How point defects in crystals that contain lanthanum compare in substitution energy and change in volume per atom

Here are 11 point defects in crystals that contain lanthanum, each with its substitution energy and change in volume per atom. The numbers come from calculations with MACE-MPA-0, run in MACE.

| crystal | crystal structure | defect | substitution energy (eV) | change in volume (%) |
|---|---|---|---|---|
| KLaTi2O6 | Pmm2 | N-doped, cell of 40 atoms | 4.666 | 0.09 |
| LaAlO3 | I4/mcm | Sn-doped, cell of 40 atoms | 5.286 | 2.71 |
| LaInCu2O4 | C2/m | Hg-doped, cell of 32 atoms | 2.642 | 2.15 |
| Li3LaMn2 | P6/mmm | Lu-doped, cell of 36 atoms | 0.057 | -1.23 |
| La5YO9 | R3 | P-doped, cell of 30 atoms | 6.454 | 5.10 |
| La2CuO4 | I4/mmm | Se-doped, cell of 35 atoms | 4.913 | 3.56 |
| La2Ti2O7 | Cmc2_1 | Ce-doped, cell of 44 atoms | 0.292 | -0.19 |
| LaNbO4 | I4_1/a | Zr-doped, cell of 24 atoms | 1.671 | -7.61 |
| LaIn5Ir | P4/mmm | Hg-doped, cell of 28 atoms | 0.240 | -0.22 |
| LaAgPbSb | P4/nmm | Zn-doped, cell of 32 atoms | -0.116 | -0.36 |
| LaRu2P2 | I4/mmm | Se-doped, cell of 25 atoms | 0.920 | 1.18 |

- There is a clear tendency here. The substitution energy is usually higher when the change in volume per atom is larger.
- The tendency does not hold for Hg-doped LaIn5Ir and Zr-doped LaNbO4. Of the two, Hg-doped LaIn5Ir has the larger change in volume per atom, at -0.22 % compared with -7.61 %. But its substitution energy of 0.240 eV is lower than the 1.671 eV of Zr-doped LaNbO4.
- The mean substitution energy comes to 3.703 eV for the 7 crystals that contain oxygen. It comes to 0.275 eV for all the others.
- At the top of the substitution energy scale sits P-doped La5YO9, with 6.454 eV. At the bottom sits Zn-doped LaAgPbSb, with -0.116 eV.

Each defect is neutral. Its energy counts atoms as exchanged with the pure elements.